Using MACE 0.3.16, we computed the volume per atom, density and formation energy of 14 crystals that contain sulfur at the MACE-MPA-0+D3(BJ) level. The results are listed in the table.

| crystal | structure | volume per atom (Å³) | density (g/cm³) | formation energy (eV/atom) |
|---|---|---|---|---|
| ZnS | R3m | 19.5 | 4.1 | −0.87 |
| BeS | wurtzite | 14.3 | 2.4 | −1.14 |
| GaInS2 | P-6m2 | 24.1 | 4.3 | −0.66 |
| Bi5SbS9 | Cm | 25.5 | 6.3 | −0.46 |
| NaBiS2 | R-3m | 23.2 | 5.3 | −0.90 |
| Ga3InS4 | Cm | 23.4 | 4.0 | −0.68 |
| Sr3SO2 | P-3m1 | 20.1 | 4.5 | −2.67 |
| Sn4Se3S5 | Pm | 23.4 | 5.2 | −0.50 |
| Zn5SnS6 | P3m1 | 21.1 | 4.2 | −0.76 |
| Bi2Sb2Te5S | Pm | 31.7 | 7.0 | −0.22 |
| MoS2 | R3m | 17.5 | 5.1 | −0.99 |
| ZnIn2S4 | R3m | 22.7 | 4.4 | −0.67 |
| Ga4Te2SeS | Cm | 26.3 | 5.1 | −0.48 |
| Al2GaInS6 | R3 | 18.4 | 3.9 | −0.89 |

The volume per atom and the formation energy are positively correlated: where the volume per atom is larger, the formation energy is usually higher too. This trend is not without exceptions. NaBiS2 has a larger volume per atom than ZnS (23.2 Å³ against 19.5 Å³), yet its formation energy is lower (−0.90 eV/atom against −0.87 eV/atom). A mean volume per atom of 26.8 Å³ is found for the 3 crystals that contain bismuth, and one of 21.0 Å³ for all others. Values of the volume per atom span the interval between 14.3 Å³, found for BeS, and 31.7 Å³, found for Bi2Sb2Te5S.